Crystals that contain arsenic compared by transverse speed of sound and bulk modulus

We take 8 crystals that contain arsenic and compare their transverse speed of sound and bulk modulus, calculated with PBE using GPAW 26.7.0.

| crystal | structure | transverse speed of sound (km/s) | bulk modulus (GPa) |
|---|---|---|---|
| BeSiAs2 | I-42d | 3.79 | 76.72 |
| MnAs2O6 | P-31m | 3.50 | 136.79 |
| GaAlAs2 | P-4m2 | 3.04 | 65.12 |
| Al2In2As3P | Pmm2 | 2.76 | 61.34 |
| Li2ZnCdAs2 | P-4m2 | 2.64 | 50.94 |
| ZnGeAs2 | P-4m2 | 2.57 | 60.22 |
| In3AsP2 | Imm2 | 2.46 | 56.79 |
| TiTl2As2S6 | P-3 | 1.72 | 27.40 |

The bulk modulus spans from TiTl2As2S6, at 27.40 GPa, to MnAs2O6, at 136.79 GPa. Sort by bulk modulus and the transverse speed of sound mostly climbs along, though a few crystals step out of line. Take MnAs2O6 and BeSiAs2: the bulk modulus is higher for MnAs2O6 (136.79 GPa against 76.72 GPa), but the transverse speed of sound is lower (3.50 km/s against 3.79 km/s).